For 19 crystals that contain sulfur, the density and volume per atom were calculated with PBE using CP2K. The results are given in the table. The column of mean atomic masses follows from the formulas and requires no calculation of the crystals.

| crystal | density (g/cm³) | mean atomic mass (u) | volume per atom (Å³) |
|---|---|---|---|
| ZrSeSN2 (I-4m2) | 4.7 | 46 | 16.37 |
| LiY3Te2S3 (P-62m) | 3.0 | 69 | 38.88 |
| Ti2SN2 (Cmc2_1) | 2.8 | 31 | 18.42 |
| RuS2 (Pnnm) | 5.8 | 55 | 15.69 |
| Sc2ZrAs2SeS (Pmm2) | 4.7 | 63 | 22.16 |
| Pb5Te4S (I4/mmm) | 7.7 | 158 | 34.19 |
| PbSnS2 (Cm) | 6.2 | 98 | 26.24 |
| Hg3SeS2 (P3m1) | 7.2 | 124 | 28.47 |
| Mg2SeS (P-4m2) | 2.6 | 40 | 25.54 |
| Ti5S8 (C2/m) | 3.5 | 38 | 18.25 |
| MoTeS (F-43m) | 6.1 | 85 | 23.16 |
| LiZnPS4 (I-4) | 2.5 | 33 | 21.94 |
| Cd3HgSe2S2 (P3m1) | 5.6 | 95 | 28.22 |
| GaCuS2 (R3m) | 4.5 | 49 | 18.04 |
| ZrHf2TiS8 (I-42m) | 5.1 | 63 | 20.44 |
| CaHfS3 (R32) | 4.4 | 63 | 23.71 |
| HfTiS2O2 (Cmmm) | 5.7 | 54 | 15.63 |
| Ti3Si3S2O2 (C2) | 3.7 | 32 | 14.70 |
| Zn5PbS6 (P3m1) | 4.5 | 61 | 22.35 |

With 7.7 g/cm³, the density of Pb5Te4S is the highest in the set. With 2.5 g/cm³, that of LiZnPS4 is the lowest. In general, the density is higher where the mean atomic mass is higher. Although the mean atomic mass of LiY3Te2S3 (69 u) is higher than that of ZrSeSN2 (46 u), the density of LiY3Te2S3 (3.0 g/cm³) is lower than that of ZrSeSN2 (4.7 g/cm³). The heavier atoms of LiY3Te2S3 do not make it denser than ZrSeSN2, because its volume per atom of 38.88 Å³ is sufficiently larger than the 16.37 Å³ of ZrSeSN2. For the 3 crystals that contain lead, the mean density is 6.1 g/cm³. For the remaining crystals it is 4.5 g/cm³.